Here are 17 crystals of three elements. We calculated their effective hole mass, effective electron mass and band gap with optB88-vdW, using SIESTA. One thing to know: the crystal structures came from an earlier relaxation with PBEsol. The mean atomic mass is just the formula, worked out. No calculation needed.

\begin{tabular}{lrrrr}
\hline
crystal & hole mass (mₑ) & mean atomic mass (u) & electron mass (mₑ) & band gap (eV) \\
\hline
Rb4RuS4 (P-43m) & 2.0 & 63 & 1.09 & 0.304 \\
Rb4MoS4 (P-43m) & 2.1 & 63 & 0.91 & 0.319 \\
Sr6GaN5 (P6\_3/mcm) & 2.1 & 55 & 0.35 & 0.479 \\
InAlSb2 (Cm) & 0.1 & 96 & 0.04 & 0.517 \\
Rb4CrS4 (P-43m) & 2.7 & 58 & 1.45 & 0.606 \\
Ga4As3P (R3m) & 0.1 & 67 & 0.04 & 0.654 \\
ZnSiN2 (R3m) & 0.6 & 30 & 0.24 & 0.911 \\
Sr6GaAs5 (P6\_3/mcm) & 0.9 & 81 & 0.30 & 0.949 \\
Ta3SbO10 (Pmm2) & 2.0 & 59 & 0.61 & 1.008 \\
AlInS3 (C2/m) & 0.4 & 48 & 0.16 & 1.057 \\
Sr6GaP5 (P6\_3/mcm) & 1.0 & 63 & 0.41 & 1.146 \\
MgZn2O3 (Cc) & 0.8 & 34 & 0.25 & 1.803 \\
MgCrO4 (Cmcm) & 2.0 & 23 & 2.73 & 2.378 \\
LiNbO3 (R-3c) & 1.8 & 30 & 0.57 & 2.471 \\
SnSiO4 (C222\_1) & 3.5 & 35 & 0.55 & 2.955 \\
Mg5Zn2O7 (R-3m) & 1.1 & 26 & 0.33 & 3.427 \\
Zr3HfO8 (P2) & 2.2 & 48 & 1.57 & 4.352 \\
\hline
\end{tabular}

Follow one element down its group: Sr6GaN5 0.35 mₑ, Sr6GaP5 0.41 mₑ, Sr6GaAs5 0.30 mₑ. The effective electron mass neither rises nor falls the whole way. Now compare the effective electron mass with the effective hole mass. A larger effective electron mass mostly comes with a larger effective hole mass. Here's an exception. The effective electron mass of MgCrO4, 2.73 mₑ, is larger than the 0.55 mₑ of SnSiO4. Even so, the effective hole mass of MgCrO4 is smaller: 2.0 mₑ, where SnSiO4 has 3.5 mₑ. Here's another one. LiNbO3 has the larger effective electron mass, 0.57 mₑ against 0.35 mₑ for Sr6GaN5. But its effective hole mass is smaller: 1.8 mₑ against 2.1 mₑ.